**Crystals of space group P-3m1: formation energy and product of resistivity and mean free path**

This table holds calculated formation energy and product of resistivity and mean free path for 9 crystals of space group P-3m1. The calculations used PBE as implemented in VASP 6.6.1. The mean atomic mass requires no calculation beyond the formula.

```json
[
  {"crystal": "LaAl2Pb2", "formation energy (eV/atom)": -0.116, "resistivity × mean free path (×10⁻¹⁶ Ω m²)": 20.17, "mean atomic mass (u)": 121.5},
  {"crystal": "LaZn2Al2", "formation energy (eV/atom)": -0.131, "resistivity × mean free path (×10⁻¹⁶ Ω m²)": 12.58, "mean atomic mass (u)": 64.7},
  {"crystal": "Mg2CdAg3", "formation energy (eV/atom)": -0.200, "resistivity × mean free path (×10⁻¹⁶ Ω m²)": 10.37, "mean atomic mass (u)": 80.8},
  {"crystal": "YGe2Pb2", "formation energy (eV/atom)": -0.268, "resistivity × mean free path (×10⁻¹⁶ Ω m²)": 22.12, "mean atomic mass (u)": 129.7},
  {"crystal": "SrAl2Si2", "formation energy (eV/atom)": -0.300, "resistivity × mean free path (×10⁻¹⁶ Ω m²)": 84.29, "mean atomic mass (u)": 39.6},
  {"crystal": "Ga3Pt2", "formation energy (eV/atom)": -0.589, "resistivity × mean free path (×10⁻¹⁶ Ω m²)": 18.06, "mean atomic mass (u)": 119.9},
  {"crystal": "Al3NiRu2", "formation energy (eV/atom)": -0.711, "resistivity × mean free path (×10⁻¹⁶ Ω m²)": 15.14, "mean atomic mass (u)": 57.0},
  {"crystal": "Al3Pd2", "formation energy (eV/atom)": -0.769, "resistivity × mean free path (×10⁻¹⁶ Ω m²)": 14.16, "mean atomic mass (u)": 58.8},
  {"crystal": "Al3Rh2Ru", "formation energy (eV/atom)": -0.986, "resistivity × mean free path (×10⁻¹⁶ Ω m²)": 15.54, "mean atomic mass (u)": 64.6}
]
```

Sorting by the mean atomic mass gives no recognizable order in the product of resistivity and mean free path. Mg2CdAg3 sits at the bottom in product of resistivity and mean free path with 10.37 ×10⁻¹⁶ Ω m². SrAl2Si2 sits at the top with 84.29 ×10⁻¹⁶ Ω m².